For 10 crystals with the Heusler structure, the maximum zone-centre phonon frequency without LO shift and volume per atom were computed with WC using SIESTA, and the results are collected in the following table.

| crystal | max. phonon at Γ, no LO shift (cm⁻¹) | volume per atom (Å³) |
|---|---|---|
| CuHg2Bi | 103.97 | 21.3 |
| Cs2BrCl | 99.46 | 35.6 |
| VAlFe2 | 396.59 | 11.3 |
| LaInCu2 | 169.85 | 19.3 |
| LiGa2Pd | 369.51 | 14.3 |
| Mg2CdAg | 246.90 | 19.0 |
| LiIn2Pd | 331.12 | 17.7 |
| NaHg2Bi | 164.27 | 24.5 |
| LiAl2Pd | 448.53 | 14.1 |
| V2RuMo | 254.90 | 13.6 |

- The maximum zone-centre phonon frequencies without LO shift range from 99.46 cm⁻¹ for Cs2BrCl to 448.53 cm⁻¹ for LiAl2Pd.
- The maximum zone-centre phonon frequencies without LO shift roughly run against the volumes per atom, with the lower maximum zone-centre phonon frequencies without LO shift found mostly among the crystals of larger volume per atom.
- This does not hold for LiGa2Pd compared with V2RuMo. With a larger volume per atom, 14.3 Å³ versus 13.6 Å³, LiGa2Pd nonetheless has a higher maximum zone-centre phonon frequency without LO shift, 369.51 cm⁻¹ versus 254.90 cm⁻¹.
- Separating the 3 crystals that contain palladium from the others gives mean maximum zone-centre phonon frequencies without LO shift of 383.05 cm⁻¹ and 205.13 cm⁻¹, respectively.